## Fermi velocity and density of states near the Fermi level for a set of crystals that contain niobium

Below are 21 crystals that contain niobium with their Fermi velocity and density of states near the Fermi level. The values come from calculations with LAK, run in VASP. All structures had been relaxed with PBEsol first. That is a different method from the one used here. The mean atomic mass is not a calculated result. It follows from the formula.

```
crystal  structure  mean Fermi velocity (×10⁵ m/s)  DOS within 0.2 eV of the Fermi level (states/eV per atom)  mean atomic mass (u)
TiTaNb2       Pmmm                            4.27                                                       1.48                103.66
Nb2CN       P4/mmm                            8.64                                                       0.40                 52.96
HfNbN2      P4/mmm                            8.70                                                       0.42                 74.85
NbC      rock salt                            8.72                                                       0.34                 52.46
NbWC2         R-3m                            7.42                                                       0.39                 75.19
NbCrSiC        R3m                            4.90                                                       0.39                 46.25
NbP      rock salt                            7.84                                                       0.65                 61.94
TaNbC2       P-6m2                            6.48                                                       0.41                 74.47
TiNbGe2       Cmmm                            4.81                                                       0.42                 71.51
NbMoN2        P3m1                            3.29                                                       0.57                 54.22
NbB2        P6/mmm                            8.72                                                       0.32                 38.18
NbAg        P4/mmm                            5.50                                                       0.91                100.39
TaNbW2        P2/m                            5.51                                                       0.74                160.38
TiNbCN         R3m                            6.65                                                       0.32                 41.70
NbCrN2        R-3m                            4.51                                                       0.45                 43.23
NbMoN2        Pmm2                            4.72                                                       0.38                 54.22
ZrNb3         Cmmm                            3.85                                                       1.44                 92.49
Nb2Mo       I4/mmm                            5.78                                                       0.82                 93.92
Nb2CuRu       P4mm                            4.15                                                       0.50                 87.61
NbCu          R-3m                            5.87                                                       0.81                 78.23
NbRu          R-3m                            4.45                                                       1.15                 96.99
```

The 6 crystals that contain carbon have a mean density of states near the Fermi level of 0.38 states/eV per atom. The others have a mean of 0.74 states/eV per atom. The density of states near the Fermi level and the mean atomic mass tend to rise together. A higher density of states near the Fermi level mostly goes with a higher mean atomic mass. NbMoN2 (P3m1) is an exception. Its density of states near the Fermi level is higher than that of NbWC2 (0.57 states/eV per atom against 0.39 states/eV per atom). But its mean atomic mass is lower: 54.22 u against 75.19 u.